**Results for crystals of two elements: longitudinal speed of sound and density**

The table below lists the longitudinal speed of sound and density of 14 crystals of two elements, calculated with PET-OMAD-S in UPET. Mean atomic masses are also listed. They follow from the formula of each crystal rather than from the calculations.

```
crystal,structure,longitudinal speed of sound (km/s),density (g/cm³),mean atomic mass (u)
Au3Pd,Cu3Au type,3.485,17.8,174.33
AlPt3,I4/mcm,4.446,17.5,153.06
Bi4S3,R-3m,2.789,8.1,133.16
RhSn2,fluorite,3.993,9.0,113.44
FeTe2,Pa-3,4.967,8.6,103.68
NbMo,Imm2,5.436,9.6,94.43
Al3Pt2,P-3m1,5.075,9.9,94.22
CrMo3,Fm-3m,6.161,9.8,84.96
ScSe,rock salt,5.375,5.2,61.96
CaGe2,R-3m,4.867,4.4,61.78
VZn3,Cu3Au type,5.379,7.7,61.77
Mg3As2,C2/m,4.962,3.5,44.55
TiAl,P-3m1,6.637,3.8,37.42
BeCu,CsCl type,5.989,6.4,36.28
```

Crystals with a higher longitudinal speed of sound tend to have a lower mean atomic mass, although the relation is not strict. Against this tendency, NbMo has a higher longitudinal speed of sound than Mg3As2 (5.436 km/s and 4.962 km/s) but a higher mean atomic mass (94.43 u and 44.55 u). Another case of this kind concerns Al3Pt2 and CaGe2. The longitudinal speed of sound of Al3Pt2, at 5.075 km/s, is higher than the 4.867 km/s found for CaGe2. Nevertheless, its mean atomic mass is higher, with 94.22 u compared with 61.78 u. A similar longitudinal speed of sound does not imply a similar mean atomic mass. For FeTe2 and Mg3As2, the longitudinal speed of sound is 4.967 km/s and 4.962 km/s, respectively, while the mean atomic mass is 103.68 u and 44.55 u.